The density of states near the Fermi level, product of resistivity and mean free path, volume per atom and density of 6 crystals of the CsCl type are shown below. They were computed with VASP 6.6.1 at the optB88-vdW level.

| crystal | DOS within 0.2 eV of the Fermi level (states/eV per atom) | resistivity × mean free path (×10⁻¹⁶ Ω m²) | volume per atom (Å³) | density (g/cm³) |
|---|---|---|---|---|
| MgAg | 0.29 | 9.20 | 18.17 | 6.041 |
| WMo | 0.54 | 6.97 | 15.99 | 14.530 |
| TaMo | 0.61 | 6.77 | 16.82 | 13.665 |
| NbMo | 0.60 | 6.31 | 16.79 | 9.340 |
| ZrMo | 1.73 | 4.01 | 18.54 | 8.380 |
| TiMo | 1.75 | 3.73 | 15.69 | 7.610 |

The table shows a tendency. The larger the product of resistivity and mean free path, the lower the density of states near the Fermi level, in most cases. The tendency does not hold for TaMo and NbMo. The product of resistivity and mean free path of TaMo is larger: 6.77 ×10⁻¹⁶ Ω m² against 6.31 ×10⁻¹⁶ Ω m². But its density of states near the Fermi level is higher: 0.61 states/eV per atom against 0.60 states/eV per atom. The product of resistivity and mean free path of MgAg is 9.20 ×10⁻¹⁶ Ω m². This is the largest value in the table. The product of resistivity and mean free path of TiMo is the smallest, at 3.73 ×10⁻¹⁶ Ω m².